Calculated band gap, mean nearest-neighbour distance and density of crystals that contain titanium

This entry collects the band gap, mean nearest-neighbour distance and density of 11 crystals that contain titanium. The values are results of LDA calculations performed with SIESTA 5.4.2.

```
crystal     structure  band gap (eV)  mean nearest-neighbour distance (Å)  density (g/cm³)
TiSnPb2O6        I4mm            2.5                                2.075             8.85
TiTa2Co9          R3m            0.0                                2.427            11.79
BaSrTi2O6         R3m            1.8                                2.084             5.80
TiPN3            Amm2            0.4                                1.698             3.19
TiO2             Pbca            2.2                                1.867             4.24
TiVP2            Imm2            0.0                                2.391             4.85
TiGeO3           P4mm            1.5                                1.905             4.74
TiWO5            I4mm            0.6                                1.838             4.34
Zr2TiVSi4        Pmm2            0.0                                2.552             5.25
TiSnSe2S2        P2/m            0.0                                2.511             5.03
Ti3In      Cu3Au type            0.0                                2.879             6.36
```

In general, a larger band gap is accompanied by a smaller mean nearest-neighbour distance, though the relation is not strict. An exception is found in TiSnPb2O6 and TiPN3. The band gap of TiSnPb2O6 is larger (2.5 eV against 0.4 eV), but its mean nearest-neighbour distance, at 2.075 Å, is larger than that of TiPN3, at 1.698 Å. Averaged over the 5 crystals that contain oxygen, the band gap amounts to 1.7 eV. For the others, the average is 0.1 eV.

Measured band gaps are usually larger than those obtained with LDA.